Films with (10-10) faces: minimum direct gap and electron affinity

Here we look at 14 films with (10-10) faces. For each one, the table gives the minimum direct gap and electron affinity, calculated with HSEsol using VASP. The crystal structures themselves come from an earlier relaxation with PBEsol, a separate method.

| crystal | crystal structure | film | minimum direct gap (eV) | electron affinity (eV) |
|---|---|---|---|---|
| ScAl2Ga3N6(10-10) | P31m | 14.5 Å | 3.6 | 3.22 |
| ZnSe(10-10) | wurtzite | 3.4 Å | 3.3 | 3.03 |
| C(10-10) | P6_3/mmc | 8.7 Å, H-capped | 2.9 | 0.83 |
| SnC(10-10) | P6_3mc | 12.3 Å, H-capped | 2.5 | 2.52 |
| ZnO(10-10) | wurtzite | 11.2 Å | 2.4 | 4.62 |
| Si(10-10) | P6_3/mmc | 6.6 Å, H-capped | 1.7 | 3.42 |
| Al6SeC3S2(10-10) | P31m | 5.2 Å | 1.6 | 3.44 |
| GaSb(10-10) | wurtzite | 14.9 Å | 1.2 | 3.92 |
| InSb(10-10) | – | 12 Å, Sb at the surface | 1.2 | 3.81 |
| In3Sb2As(10-10) | – | 12 Å, As at the surface | 1.1 | 4.15 |
| InN(10-10) | wurtzite | 9.2 Å | 1.0 | 4.76 |
| In3Sb2P(10-10) | – | 12 Å, P at the surface | 0.9 | 4.39 |
| In3BiSb2(10-10) | – | 12 Å, Bi at the surface | 0.9 | 3.54 |
| Pb3Te2Se(10-10) | P-3m1 | 15.5 Å | 0.9 | 4.02 |

Of all the crystals in the table, InN(10-10) has the largest electron affinity, 4.76 eV, and C(10-10) has the smallest, 0.83 eV. The electron affinity and the minimum direct gap tend to move in opposite directions: where the electron affinity is larger, the minimum direct gap is mostly smaller. Here is one case that does not fit: the electron affinity is 4.62 eV for ZnO(10-10) and 3.54 eV for In3BiSb2(10-10), while the minimum direct gap is 2.4 eV for ZnO(10-10) and 0.9 eV for In3BiSb2(10-10), so ZnO(10-10) has the larger minimum direct gap of the two. The crystals that contain carbon, 3 in all, have a mean electron affinity of 2.26 eV, while the other crystals have a mean of 3.90 eV.